The table lists density, Young's modulus and Debye temperature for 14 crystals of space group Pm. All values were calculated with PET-MAD-S 1.6 in UPET 0.3.1.

```
crystal        density (g/cm³)  Young's modulus (GPa)  elastic Debye temperature (K)
Al5InSb5As                 4.4                  67.44                          262.8
Ba4ClF7                    4.8                  26.79                          174.4
Al2In8Sb3AsP6              4.8                  69.71                          259.6
Zn6Be4Te6Se3S              5.2                  70.13                          266.2
Zn8Te5Se2S                 5.4                  66.12                          244.2
In4BiSbP2                  5.8                  60.64                          213.7
LuSbPNF2                   5.9                  49.00                          224.4
Ti3TaSi4                   6.1                 248.86                          546.7
Bi4SeS3I4                  6.3                  19.01                          111.6
GaAuAsP                    7.1                  54.23                          200.4
Hg6TeSe3S2                 7.7                  34.50                          139.0
Zr5HfN4                    7.8                 233.69                          469.0
Zr3Hf5Si8                  8.4                 221.22                          418.5
ZrIr3Si3Ge                10.9                 189.66                          343.7
```

Of all entries, Ti3TaSi4 shows the highest Debye temperature (546.7 K) and Bi4SeS3I4 the lowest (111.6 K). Debye temperature and Young's modulus tend to rise together. A higher Debye temperature usually comes with a higher Young's modulus. The tendency does not always hold. For Al5InSb5As, the Debye temperature is higher than for Al2In8Sb3AsP6 (262.8 K against 259.6 K), and still its Young's modulus is lower (67.44 GPa against 69.71 GPa). Averaged over the 3 crystals that contain silicon, the Debye temperature comes to 436.3 K. Over the others it comes to 233.2 K. Such calculations leave open whether all of these crystals can be made. Some of them exist only on paper.